### Films that contain selenium: mean nearest-neighbour distance, band gap and density of states near the Fermi level

The mean nearest-neighbour distance, band gap and density of states near the Fermi level given here for 13 films that contain selenium are computed values. They come from PBE calculations carried out with CP2K.

| crystal | crystal structure | film | mean nearest-neighbour distance (Å) | band gap (eV) | DOS within 0.2 eV of the Fermi level (states/eV per atom) |
|---|---|---|---|---|---|
| Ni2SeS(11-20) | P-6m2 | 5.4 Å | 2.2912 | 0.00 | 0.8 |
| PdSe(11-20) | NiAs type | 3.9 Å | 2.5261 | 0.00 | 1.1 |
| CuSe2(010) | Pnnm | 18.7 Å | 2.4524 | 0.00 | 0.6 |
| ScMn2Se3(001) | – | 8 Å, Mn at the surface | 2.6427 | 0.00 | 0.3 |
| MnSe(001) | – | 10 Å, Mn at the surface | 2.5869 | 0.00 | 0.4 |
| Te5Se2(0001) | – | 14 Å, Se at the surface | 2.6951 | 0.00 | 0.4 |
| ScSe(001) | – | 8 Å, Sc at the surface | 2.6263 | 0.00 | 0.5 |
| Nb3W3Se2O10(100) | – | 11 Å, Se at the surface | 2.0630 | 0.00 | 0.6 |
| LaSe(001) | – | 9 Å, La at the surface | 2.9687 | 0.00 | 0.4 |
| CdSe(001) | rock salt | 8.6 Å | 2.8323 | 0.00 | 0.2 |
| PtTeSe(11-20) | P3m1 | 9.8 Å | 2.5450 | 0.00 | 0.4 |
| TiSe(001) | Pnma | 12.3 Å | 2.5379 | 0.00 | 1.2 |
| HfSnSe4(001) | I4_1/a | 10.3 Å | 2.6635 | 0.00 | 0.4 |

The mean nearest-neighbour distance of LaSe(001) is the largest in this set, at 2.9687 Å. At the other end, Nb3W3Se2O10(100) has a mean nearest-neighbour distance of 2.0630 Å. In this table, the density of states near the Fermi level mostly falls as the mean nearest-neighbour distance rises. A few crystals may depart from this. TiSe(001) and Nb3W3Se2O10(100) run against this trend. TiSe(001) has the larger mean nearest-neighbour distance (2.5379 Å against 2.0630 Å). Yet its density of states near the Fermi level is higher, at 1.2 states/eV per atom against 0.6 states/eV per atom.